# Calculated minimum direct gap and mean nearest-neighbour distance of crystals that contain molybdenum

The 7 crystals that contain molybdenum in the table are listed with their minimum direct gap and mean nearest-neighbour distance. These were obtained from calculations with optB88-vdW in VASP. The column of mean atomic mass is derived from the formula and is not a result of the calculations.

```
crystal           mean atomic mass (u)  minimum direct gap (eV)  mean nearest-neighbour distance (Å)
MoSeS (P3m1)                      69.0                      0.7                                 2.48
MoTe2 (P6_3/mmc)                 117.0                      1.0                                 2.75
MoTe2 (R3m)                      117.0                      1.0                                 2.75
Mo2SeS3 (P3m1)                    61.2                      1.2                                 2.44
MoO2 (R3m)                        42.6                      1.4                                 2.04
MoS2 (P6_3/mmc)                   53.4                      1.6                                 2.42
MoS2 (R3m)                        53.4                      1.7                                 2.42
```

Highest value of minimum direct gap: MoS2 (R3m), 1.7 eV. Lowest value: MoSeS, 0.7 eV. Crystals with a larger mean nearest-neighbour distance mostly have a smaller minimum direct gap. An exception: MoTe2 (P6_3/mmc), with a larger mean nearest-neighbour distance than MoSeS (2.75 Å against 2.48 Å), has a minimum direct gap of 1.0 eV, which is larger than the 0.7 eV of MoSeS.